## Calculated volume per atom and density for crystals that contain platinum

Table of volume per atom and density, calculated with LDA in VASP, covering 10 crystals that contain platinum. Unlike the other columns, the mean atomic mass follows from the formula alone.

| crystal | structure | volume per atom (Å³) | density (g/cm³) | mean atomic mass (u) |
|---|---|---|---|---|
| Fe2Co2Pt | I4mm | 11.4 | 12.338 | 84.93 |
| ZnPt2Se3 | P-3m1 | 18.7 | 10.251 | 115.41 |
| Co2Pt2Si3Ge | Pm | 13.2 | 10.463 | 83.11 |
| CoPtIr | P3m1 | 13.1 | 18.810 | 148.74 |
| TiPtSi2 | Pmma | 13.8 | 9.014 | 74.78 |
| NiCu9Pt2 | P4/mmm | 11.6 | 12.180 | 85.06 |
| Au3PtIr2 | P4mm | 15.5 | 20.946 | 195.07 |
| PtWS4 | P-6m2 | 17.8 | 7.895 | 84.53 |
| Mn3FePt12 | P4/mmm | 14.2 | 18.706 | 160.10 |
| PtGe | P2_13 | 15.8 | 14.045 | 133.86 |

- Of all entries, ZnPt2Se3 shows the largest volume per atom (18.7 Å³) and Fe2Co2Pt the smallest (11.4 Å³).
- Sorting by density does not put the volume per atom in any recognisable order.
- Reminder: density is the average mass of an atom over the volume each atom occupies. In u and Å³ the conversion factor to g/cm³ is 1.6605.
- Split by whether they contain cobalt: 3 crystals do, with a mean volume per atom of 12.6 Å³, and the rest average 15.3 Å³.

LDA generally underestimates volumes a little. Densities are therefore slightly overestimated.